# Films with (100) faces that contain carbon and their surface energy and work function

The table lists the surface energy and work function of 11 films with (100) faces that contain carbon. All values were calculated with PBEsol in the unnamed plane-wave code.

| crystal | crystal structure | film | surface energy (J/m²) | work function (eV) |
|---|---|---|---|---|
| Ge2SnPb2C(100) | I-4m2 | 8.3 Å | 0.6 | 4.407 |
| Si2Ge4Sn3C(100) | Imm2 | 8.0 Å | 0.9 | 4.507 |
| MnCoTeC(100) | Pmn2_1 | 7.4 Å | 1.1 | 4.410 |
| Co2W2SeC(100) | Pmn2_1 | 5.7 Å | 1.7 | 4.695 |
| Nb4CN2(100) | I-4m2 | 6.6 Å | 1.9 | 3.429 |
| Ti2BC(100) | P2_1/m | 4.4 Å | 1.9 | 3.254 |
| YNi2B2C(100) | I4/mmm | 7.0 Å | 2.5 | 4.181 |
| HfSi4C5(100) | I-4 | 3.5 Å | 2.7 | 4.420 |
| TaNb3V2C6(100) | C2/m | 4.6 Å | 3.4 | 4.270 |
| Ti3CN2(100) | C2/m | 13.5 Å | 3.5 | 3.667 |
| HfTa4C5(100) | C2/m | 9.1 Å | 4.0 | 4.463 |

The surface energy ranges from 0.6 J/m² for Ge2SnPb2C(100) to 4.0 J/m² for HfTa4C5(100). For these crystals, knowing the work function does not help to guess the surface energy.